**Log entry: substitution energy, change in volume per atom, distance to the site's neighbours and maximum gap near the Fermi level of point defects in crystals that contain magnesium**

The table holds 19 point defects in crystals that contain magnesium with their substitution energy, change in volume per atom, distance to the site's neighbours and maximum gap near the Fermi level, all calculated with PBEsol using the unnamed plane-wave code.

| crystal | crystal structure | defect | substitution energy (eV) | change in volume (%) | mean distance to neighbours (Å) | max. gap near the Fermi level (eV) |
|---|---|---|---|---|---|---|
| MgIn4HgS8 | F-43m | Zn-doped, cell of 56 atoms | -1.026 | -1.02 | 2.37 | 0.96 |
| MgZn2O3 | Pmm2 | Y-doped, cell of 48 atoms | -0.918 | 2.31 | 2.13 | 1.18 |
| MgGa2GeN4 | I-4 | Si-doped, cell of 40 atoms | -0.310 | -0.06 | 1.78 | 1.97 |
| MgSb2O6 | P4_2/mnm | F-doped, cell of 36 atoms | -0.029 | 2.15 | 2.16 | 0.97 |
| KNaMg2F6 | P4/mmm | Cs-doped, cell of 40 atoms | 0.536 | 2.01 | 2.91 | 6.51 |
| Mg2SeS | P-4m2 | Cl-doped, cell of 32 atoms | 0.961 | 0.69 | 2.64 | 2.49 |
| Mg3N2 | P6_3/mmc | S-doped, cell of 70 atoms | 1.072 | 2.93 | 2.34 | 1.13 |
| MgZnGeSnO6 | R3 | In-doped, cell of 40 atoms | 1.192 | 2.86 | 2.10 | 2.06 |
| MgO2 | Pa-3 | Be-doped, cell of 48 atoms | 1.412 | -2.16 | 1.90 | 3.92 |
| Mg2Zn4Te3S3 | Cm | In-doped, cell of 36 atoms | 1.433 | 2.32 | 2.68 | 0.71 |
| Mg2CdSe3 | Cc | I-doped, cell of 36 atoms | 1.477 | 2.74 | 2.96 | 1.72 |
| MgZnSi2O6 | R3 | V-doped, cell of 40 atoms | 1.747 | 1.53 | 1.91 | 2.29 |
| MgHfIn2O6 | P-3m1 | Bi-doped, cell of 40 atoms | 2.610 | 2.80 | 2.41 | 0.70 |
| MgO | rock salt | F-doped, cell of 32 atoms | 2.729 | 3.50 | 2.22 | 4.06 |
| MgInAg2F7 | Imma | Tl-doped, cell of 44 atoms | 2.846 | 0.79 | 2.18 | 0.86 |
| MgGaInO4 | R3m | Cd-doped, cell of 28 atoms | 2.960 | 0.61 | 2.26 | 1.70 |
| MgSe | wurtzite | Bi-doped, cell of 48 atoms | 3.547 | 1.71 | 2.93 | 1.65 |
| Mg7ZnS8 | Cmmm | Bi-doped, cell of 48 atoms | 4.027 | 2.57 | 2.71 | 1.82 |
| Mg3ZnO4 | R-3m | N-doped, cell of 32 atoms | 5.041 | 0.43 | 2.11 | 2.56 |

The maximum gap near the Fermi level does not follow the distance to the site's neighbours in any obvious way here.